## Data for crystals that contain sulfur: mean nearest-neighbour distance and density

This table holds calculated mean nearest-neighbour distance and density for 13 crystals that contain sulfur. I ran the calculations in CP2K 2026.2 at the optB88-vdW level. Unlike the other columns, the mean atomic mass comes from the formula, not from the calculations.

| crystal | structure | mean atomic mass (u) | mean nearest-neighbour distance (Å) | density (g/cm³) |
|---|---|---|---|---|
| OsSbS | P2_1/c | 114.7 | 2.456 | 9.83 |
| Hf3Se2S4 | C2/m | 91.3 | 2.570 | 6.48 |
| AlCu2BS4 | I-4 | 36.6 | 2.089 | 3.66 |
| LaLuNb2S8 | I-4 | 63.0 | 2.400 | 4.44 |
| ZrSeS | R3m | 67.4 | 2.642 | 4.62 |
| LiGaSeS | I2_12_12_1 | 46.9 | 2.388 | 3.54 |
| NbSnS4 | P2/m | 56.6 | 2.513 | 4.21 |
| TiMoSeS3 | P3m1 | 53.2 | 2.462 | 4.48 |
| NbMoS4 | Cm | 52.8 | 2.449 | 4.62 |
| MoTeS | R3m | 85.2 | 2.564 | 6.35 |
| Cu2ZnSnS4 | I-42m | 54.9 | 2.354 | 4.39 |
| Ba3PbS4 | Pm-3m | 93.4 | 3.185 | 4.80 |
| Zn2CdSeS2 | I-4m2 | 64.4 | 2.434 | 4.58 |

Of the crystals listed, OsSbS has the highest density (9.83 g/cm³) and LiGaSeS the lowest density (3.54 g/cm³). In most pairs of crystals, the one with the higher mean atomic mass also has the higher density. I note LaLuNb2S8 and NbMoS4 as one departure from the rule. The mean atomic mass of LaLuNb2S8 (63.0 u) is higher than that of NbMoS4 (52.8 u), and still its density, 4.44 g/cm³, is lower than 4.62 g/cm³. I find LaLuNb2S8 to be less dense than NbMoS4 despite its heavier atoms. Each atom occupies more space (23.555 Å³ against 18.997 Å³), and that accounts for the difference. I find another exception in NbSnS4 versus TiMoSeS3. The mean atomic mass is higher for NbSnS4, 56.6 u against 53.2 u, but the density of NbSnS4 (4.21 g/cm³) is lower than that of TiMoSeS3 (4.48 g/cm³). The volume per atom explains the result. For NbSnS4 it is 22.327 Å³, for TiMoSeS3 only 19.725 Å³, and this outweighs the heavier atoms of NbSnS4, so NbSnS4 is the less dense of the two.